**Computed density, band gap and mean nearest-neighbour distance for a set of crystals that contain cadmium**

We calculate the density, band gap and mean nearest-neighbour distance of 11 crystals that contain cadmium with TM, using VASP, and collect the results in the table below. The column with the mean atomic mass follows from the formula and does not depend on the calculations.

| crystal | structure | mean atomic mass (u) | density (g/cm³) | band gap (eV) | mean nearest-neighbour distance (Å) |
|---|---|---|---|---|---|
| Mg3CdS4 | P-43m | 39 | 2.8 | 2.90 | 2.451 |
| MgCdS2 | P-4m2 | 50 | 3.5 | 2.26 | 2.464 |
| CdSbO3 | R3 | 56 | 6.9 | 1.30 | 2.089 |
| Zn2CdCo6Si3 | Cmmm | 57 | 8.3 | 0.00 | 2.376 |
| CdO | rock salt | 64 | 8.1 | 0.00 | 2.362 |
| CdBiO3 | R3 | 74 | 8.5 | 0.93 | 2.188 |
| Zn3CdSe4 | P-4m2 | 78 | 5.4 | 1.25 | 2.471 |
| CsCdP | P4/nmm | 92 | 5.3 | 0.48 | 2.981 |
| MnCd2 | P4/mmm | 93 | 7.3 | 0.00 | 2.757 |
| AlCdBiTe | R3m | 119 | 6.0 | 0.26 | 2.716 |
| Cd3PbTe4 | Pm-3m | 132 | 7.6 | 0.00 | 3.063 |

You can see a tendency for the band gap to be smaller where the density is higher. Compare CdBiO3 and MnCd2: the density is 8.5 g/cm³ for CdBiO3 and 7.3 g/cm³ for MnCd2, while the band gap is 0.93 eV and 0.00 eV. So CdBiO3 has the higher density but a larger band gap.